### Calculated density, formation energy and lattice parameter a for crystals of space group P4/nmm that contain mercury

Below are 11 crystals of space group P4/nmm that contain mercury. Their density, formation energy and lattice parameter a come from calculations with r2SCAN, run in VASP.

```
crystal,density (g/cm³),formation energy (eV/atom),a (Å)
NaHgSb,6.889,-0.2683,4.7412
HgPbSe,9.257,-0.4166,4.3457
MgHgBi,9.130,-0.0990,4.6809
ZnHgSb,8.274,0.0539,3.8677
CaHgF4,6.283,-2.9341,3.8928
TiHg,10.951,-0.0288,3.4298
BaHgAsF,7.658,-1.9222,4.4852
CaHgBiF,8.384,-1.6313,4.4074
CdHgO2,10.330,-0.7473,3.3709
HgHF,9.968,-0.4030,3.8389
NaSrInHg,6.048,-0.3699,5.3774
```

Compare the columns for lattice parameter a and density. Where the lattice parameter a is larger, the density is mostly lower. The tendency does not hold everywhere. Take MgHgBi and CaHgF4. The lattice parameter a of MgHgBi is 4.6809 Å and that of CaHgF4 is 3.8928 Å, so MgHgBi has the larger lattice parameter a. Even so, the density of MgHgBi is higher than that of CaHgF4, 9.130 g/cm³ compared with 6.283 g/cm³. Another exception is HgPbSe compared with ZnHgSb. HgPbSe has the larger lattice parameter a, 4.3457 Å against 3.8677 Å. Yet its density is higher, 9.257 g/cm³ compared with 8.274 g/cm³. The lattice parameter a alone does not fix the density. ZnHgSb and CaHgF4 have a similar lattice parameter a, 3.8677 Å and 3.8928 Å, and still a clearly different density, 8.274 g/cm³ and 6.283 g/cm³. Of all the crystals here, NaSrInHg has the largest lattice parameter a, with 5.3774 Å. The smallest lattice parameter a is found for CdHgO2, with 3.3709 Å.